### The density and minimum optical phonon frequency of crystals of space group R3m from calculation

This table holds calculated density and minimum optical phonon frequency for 11 crystals of space group R3m. The calculations used vdW-DF-cx and were run in SIESTA 5.4.2.

| crystal | density (g/cm³) | min. optical phonon at Γ (cm⁻¹) |
|---|---|---|
| ZnHgTeSe | 6.7 | 22.5 |
| MoTeS | 6.7 | 162.3 |
| MgHgTeSe | 5.7 | 18.7 |
| ZnCdSe2 | 5.5 | 43.5 |
| GaIn3Sb2As2 | 5.4 | 28.8 |
| GaInSbAs | 5.4 | 40.0 |
| AlCdSbSe | 4.8 | 39.5 |
| CaZnTeSe | 4.1 | 34.9 |
| AlInPCl | 3.7 | 17.1 |
| Mg2PCl | 1.9 | 55.2 |
| KAlNCl | 1.9 | -119.4 |

The 3 crystals that contain chlorine have a mean density of 2.5 g/cm³, the others a mean of 5.5 g/cm³. The density does not follow the minimum optical phonon frequency in any clear way here.

Negative values in the table below stand for imaginary frequencies. Where one appears, the structure is not stable in the form given.